Crystals of three elements: calculated transverse speed of sound, shear modulus and density

Using MACE 0.3.16 with MACE-MPA-0, I obtained transverse speed of sound, shear modulus and density for 14 crystals of three elements. These are listed in the table.

| crystal | structure | transverse speed of sound (km/s) | shear modulus (GPa) | density (g/cm³) |
|---|---|---|---|---|
| LiFePt2 | P4/mmm | 2.1 | 62 | 13.643 |
| AlCuW | Imma | 2.9 | 94 | 11.190 |
| AlInP2 | P-4m2 | 3.3 | 40 | 3.601 |
| K6BiAs | P4/mmm | 1.4 | 6 | 2.906 |
| MgSnS2 | P4/mmm | 2.4 | 22 | 3.935 |
| HfZnO3 | R-3c | 3.3 | 87 | 8.036 |
| TaNb3P4 | C2 | 3.9 | 116 | 7.808 |
| ZrVMn | Imma | 2.6 | 47 | 7.083 |
| Ga5Sb3N2 | C2 | 1.9 | 21 | 5.865 |
| NbAl5Ir2 | I4/mmm | 3.3 | 92 | 8.454 |
| CoNiPd2 | P3m1 | 2.4 | 61 | 10.228 |
| Ca3PbO | Pm-3m | 2.9 | 40 | 4.829 |
| Sc5InN6 | P2/m | 5.3 | 139 | 5.013 |
| Co3Ni2Si10 | Immm | 3.7 | 66 | 4.859 |

As a rule, the transverse speed of sound is higher where the shear modulus is higher, though not in every case. An exception is LiFePt2: its shear modulus (62 GPa) is higher than that of AlInP2 (40 GPa), yet its transverse speed of sound (2.1 km/s) is lower than that of AlInP2 (3.3 km/s). The largest value of transverse speed of sound in this set, 5.3 km/s, is that of Sc5InN6. The smallest, 1.4 km/s, is that of K6BiAs.